Computed values of lattice parameter a, bulk modulus and Drude plasma energy for crystals of the Cu3Au type

The table below lists the lattice parameter a, bulk modulus and Drude plasma energy of 11 crystals of the Cu3Au type. All values were calculated with PBE using VASP.

```
crystal  a (Å)  bulk modulus (GPa)  Drude plasma energy (eV)
Mg3Sn     4.49                42.9                      7.08
LaPb3     4.98                47.4                      6.35
CaAg3     4.40                53.4                      7.28
ScGa3     4.12                73.1                      6.94
ScAl3     4.11                86.8                      5.70
AgAu3     4.15               127.3                      7.97
CuPd3     3.87               161.2                      6.54
NiRh3     3.77               233.4                      7.29
ScIr3     3.94               246.0                      6.30
TaIr3     3.92               326.9                      5.20
Ir3Ru     3.85               342.8                      9.76
```

At one end of the range lies LaPb3, with a lattice parameter a of 4.98 Å, and at the other end lies NiRh3, with a lattice parameter a of 3.77 Å. In general, a larger lattice parameter a is accompanied by a lower bulk modulus, although the relation is not strict. An exception is provided by ScIr3 and CuPd3. The lattice parameter a is larger for ScIr3, at 3.94 Å compared with 3.87 Å, yet the bulk modulus of ScIr3 is higher, at 246.0 GPa compared with 161.2 GPa. The comparison of CuPd3 with Ir3Ru is instructive. With a lattice parameter a of 3.87 Å and 3.85 Å, respectively, the two are almost alike in this respect, but their bulk moduli of 161.2 GPa and 342.8 GPa are clearly distinct. Averaged over the 3 crystals that contain iridium, the lattice parameter a amounts to 3.90 Å. For the rest of the table the corresponding mean is 4.24 Å.